For 18 crystals of space group P-3m1 that contain nitrogen, the lattice parameter a, elastic constant C33, Poisson's ratio and elastic constant C13 were calculated at the MACE-MPA-0 level using MACE. The results are collected in the following table.

| crystal | a (Å) | C33 (GPa) | Poisson's ratio | C13 (GPa) |
|---|---|---|---|---|
| Li6NCl3 | 3.6155 | 68.5 | 0.2204 | 10.4 |
| LuY2N3 | 3.4388 | 338.1 | 0.1917 | 74.0 |
| ScIn2N3 | 3.2859 | 319.3 | 0.2577 | 77.6 |
| YIn2N3 | 3.4098 | 287.4 | 0.2741 | 77.8 |
| Sc5InN6 | 3.2261 | 350.4 | 0.2102 | 80.8 |
| Ti3CN2 | 3.0245 | 503.6 | 0.2133 | 158.6 |
| HfTi2N3 | 3.1002 | 422.1 | 0.2540 | 165.8 |
| TiTaN2 | 2.9612 | 567.3 | 0.2989 | 186.3 |
| Zr5NbN6 | 3.2414 | 385.5 | 0.3039 | 198.0 |
| HfMoN2 | 3.0413 | 526.0 | 0.3059 | 211.1 |
| Hf3Nb2MoN6 | 3.1829 | 322.7 | 0.3385 | 214.2 |
| NbMo2N3 | 2.8709 | 817.4 | 0.2922 | 223.3 |
| VWN2 | 2.8167 | 719.3 | 0.3134 | 232.3 |
| WMo3N4 | 2.8261 | 900.4 | 0.2873 | 251.4 |
| VMo3N4 | 2.8285 | 799.9 | 0.2994 | 265.6 |
| CrMo3C2N2 | 2.8223 | 716.1 | 0.3167 | 270.6 |
| CrMo2N3 | 2.8090 | 765.3 | 0.2987 | 282.2 |
| Nb3CN2 | 3.1847 | 372.9 | 0.3768 | 286.6 |

The elastic constant C33 and the lattice parameter a tend to run in opposite directions: where the elastic constant C33 is higher, the lattice parameter a is usually smaller. Compare Zr5NbN6 and Hf3Nb2MoN6: the elastic constant C33 is 385.5 GPa for Zr5NbN6 and 322.7 GPa for Hf3Nb2MoN6, so Zr5NbN6 has the higher elastic constant C33. Its lattice parameter a, however, is larger: 3.2414 Å against 3.1829 Å.

The mean elastic constant C33 is 692.5 GPa over the 7 crystals that contain molybdenum and 394.0 GPa over the rest. The elastic constant C33 is highest for WMo3N4 and lowest for Li6NCl3, at 900.4 GPa and 68.5 GPa respectively.